### Computed density of states near the Fermi level, change in volume per atom and distance to the site's neighbours for selected point defects in crystals that contain germanium

Using GPAW 26.7.0 with PBEsol, the density of states near the Fermi level, change in volume per atom and distance to the site's neighbours were calculated for each of 14 point defects in crystals that contain germanium, and the table records the results.

| crystal | crystal structure | defect | DOS within 0.4 eV of the Fermi level (states/eV per atom) | change in volume (%) | mean distance to neighbours (Å) |
|---|---|---|---|---|---|
| FeGe | P6/mmm | 16.7% Si | 0.79 | -1.158 | 2.440 |
| VGe3 | Pm-3n | 8.33% Si | 0.64 | -1.444 | 2.880 |
| HfGe2 | Cmcm | 25% Bi | 0.46 | 14.004 | 2.972 |
| Si3Ge5Pb2 | I-4m2 | 20% P | 0.28 | -1.421 | 2.511 |
| WSiGe | I4mm | 20% Ta | 0.25 | 1.369 | 2.683 |
| WMoSi2Ge2 | P4mm | Re-doped, cell of 24 atoms | 0.19 | -0.349 | 2.661 |
| Si3Ge2SnC2 | P3m1 | Sb-doped, cell of 32 atoms | 0.17 | 0.657 | 2.194 |
| GeSn | zinc blende | 12.5% P | 0.17 | 0.159 | 2.649 |
| Ge | diamond | 6.25% Al | 0.16 | 0.519 | 2.451 |
| Si3Ge7C6 | Cm | 8.33% P | 0.15 | 4.123 | 2.384 |
| SiGe2Sn | P3m1 | 25% In | 0.15 | -0.723 | 2.565 |
| Si5Ge2C3 | Cm | 10% Ga | 0.14 | 0.492 | 2.019 |
| Ge3C | P-4m2 | 4.17% Ga | 0.11 | 0.007 | 2.131 |
| Si6Ge5Sn | P3m1 | B-doped, cell of 36 atoms | 0.08 | -2.404 | 2.123 |

When the crystals were compared by density of states near the Fermi level and by distance to the site's neighbours, a higher density of states near the Fermi level was mostly matched by a larger distance to the site's neighbours. Comparing FeGe with 16.7% Si with Re-doped WMoSi2Ge2 gave a counterexample. The density of states near the Fermi level of FeGe with 16.7% Si, 0.79 states/eV per atom, was higher than that of Re-doped WMoSi2Ge2, 0.19 states/eV per atom, whereas its distance to the site's neighbours, 2.440 Å, was smaller than the 2.661 Å found for Re-doped WMoSi2Ge2. Reading down the column, we found the largest distance to the site's neighbours for HfGe2 with 25% Bi (2.972 Å) and the smallest distance to the site's neighbours for Si5Ge2C3 with 10% Ga (2.019 Å). Averaged over the 4 crystals that contain carbon, the distance to the site's neighbours was 2.182 Å. The remaining crystals averaged 2.594 Å.